Minimum direct gaps of crystals of two elements

For this table we took 14 crystals of two elements and ran WC calculations in FLEUR MaX-R8.1 to get their minimum direct gaps. We did not relax the structures in these runs. That had been done beforehand with PBE. Mean atomic mass was taken straight from the formula rather than from the calculations.

\begin{tabular}{lrrr}
\hline
crystal & structure & mean atomic mass (u) & minimum direct gap (eV) \\
\hline
OsAs2 & Pnnm & 113.4 & 0.9 \\
TlF & rock salt & 111.7 & 2.1 \\
CuI & zinc blende & 95.2 & 1.0 \\
HfS2 & P4\_2/nmc & 80.9 & 0.6 \\
In2O3 & P-3m1 & 55.5 & 0.5 \\
GaP & R-3m & 50.3 & 1.0 \\
LaF3 & Pnma & 49.0 & 6.3 \\
Li2Te & antifluorite & 47.2 & 3.0 \\
Y2O3 & P-3m1 & 45.2 & 4.3 \\
Nb2O5 & C2/c & 38.0 & 2.7 \\
ZnF2 & rutile & 34.5 & 3.4 \\
SrH2 & fluorite & 29.9 & 2.7 \\
KF & rock salt & 29.0 & 6.0 \\
MgO & Pm-3n & 20.2 & 2.9 \\
\hline
\end{tabular}

Looking down the minimum direct gap column, LaF3 came out on top with 6.3 eV, while In2O3 was at the other end with 0.5 eV. When we lined up minimum direct gap against mean atomic mass, the crystals with a larger minimum direct gap mostly had a lower mean atomic mass, though not in every case. Take LaF3 and SrH2. LaF3 had a larger minimum direct gap (6.3 eV vs. 2.7 eV) but a higher mean atomic mass (49.0 u vs. 29.9 u), which went against the trend. When we split the table, the 4 crystals that contain fluorine averaged a minimum direct gap of 4.5 eV and the rest one of 2.0 eV.